We start with a table of 7 films that contain copper. Its columns show the surface energy and density of states near the Fermi level, each calculated with VASP at the LDA level.

```
crystal         crystal structure    film  surface energy (J/m²)  DOS within 0.2 eV of the Fermi level (states/eV per atom)
CuPtSn2(10-10)              P-3m1  14.2 Å                    1.1                                                      0.404
Al2CoCu(110)               P4/mmm   8.0 Å                    1.9                                                      0.537
Al4CuRu(11-20)               R-3m   4.0 Å                    1.6                                                      0.700
CuS2(001)                    Pa-3   5.7 Å                    0.4                                                      0.808
TiNiCu(110)                  I4mm   4.3 Å                    2.1                                                      0.892
Ti2CoCu(010)               P2_1/m   9.0 Å                    2.4                                                      0.996
TiCu(110)                  P4/mmm   5.6 Å                    2.1                                                      1.414
```

As a rule, crystals with a higher density of states near the Fermi level also have a higher surface energy, though there are exceptions. Compare CuS2(001) with Al2CoCu(110). Although CuS2(001) has the higher density of states near the Fermi level of the two (0.808 states/eV per atom and 0.537 states/eV per atom), its surface energy of 0.4 J/m² is lower than the 1.9 J/m² of Al2CoCu(110). Splitting the table in two is useful here: the 3 crystals that contain titanium average 1.101 states/eV per atom in density of states near the Fermi level, and the others average 0.612 states/eV per atom.